We calculate the density and lattice parameter a of 6 crystals of space group I4/m that contain nitrogen with optB88-vdW, using SIESTA, and collect the results in the table below.

```json
[
  {"crystal": "ZrTi4N5", "density (g/cm³)": 5.7, "a (Å)": 6.8528},
  {"crystal": "Sc4AlN5", "density (g/cm³)": 4.2, "a (Å)": 7.0094},
  {"crystal": "ZrW4N5", "density (g/cm³)": 13.5, "a (Å)": 7.0097},
  {"crystal": "Sc4GaN5", "density (g/cm³)": 4.7, "a (Å)": 7.0779},
  {"crystal": "ZrHf4N5", "density (g/cm³)": 12.3, "a (Å)": 7.2077},
  {"crystal": "YSc4N5", "density (g/cm³)": 4.6, "a (Å)": 7.2626}
]
```

The lattice parameter a and the density show no clear relation in this table. The lattice parameter a ranges from 6.8528 Å for ZrTi4N5 up to 7.2626 Å for YSc4N5. With lattice parameters a of 7.0094 Å and 7.0097 Å, Sc4AlN5 and ZrW4N5 are close in lattice parameter a, yet their densities (4.2 g/cm³ against 13.5 g/cm³) are clearly apart.